# Calculated mean nearest-neighbour distance and surface energy for films with (100) faces that contain phosphorus

The table lists 7 films with (100) faces that contain phosphorus. For each, it gives the mean nearest-neighbour distance and surface energy. All values were calculated with PET-MAD-S 1.6 in UPET.

| crystal | crystal structure | film | mean nearest-neighbour distance (Å) | surface energy (J/m²) |
|---|---|---|---|---|
| SrPd2P2(100) | I4/mmm | 8.4 Å | 2.4791 | 0.93 |
| Al4GaAs2P3(100) | Imm2 | 7.9 Å | 2.3551 | 0.89 |
| Al3Ga2As2P3(100) | Imm2 | 5.9 Å | 2.3601 | 0.92 |
| In3As2P(100) | Imm2 | 6.4 Å | 2.5739 | 0.67 |
| AlB2PN2(100) | Imm2 | 6.4 Å | 1.5385 | 2.25 |
| Ca4P2O(100) | I4/mmm | 4.5 Å | 2.5380 | 0.80 |
| Zr4P4C(100) | I4/mmm | 6.9 Å | 2.4087 | 0.92 |

A larger mean nearest-neighbour distance mostly goes with a lower surface energy. The link is not strict. Not every pair fits. SrPd2P2(100) has the larger mean nearest-neighbour distance, 2.4791 Å compared with 2.3551 Å for Al4GaAs2P3(100). Its surface energy, 0.93 J/m², is higher than the 0.89 J/m² of Al4GaAs2P3(100). In3As2P(100) has the largest mean nearest-neighbour distance in the table, at 2.5739 Å. AlB2PN2(100) has the smallest, at 1.5385 Å.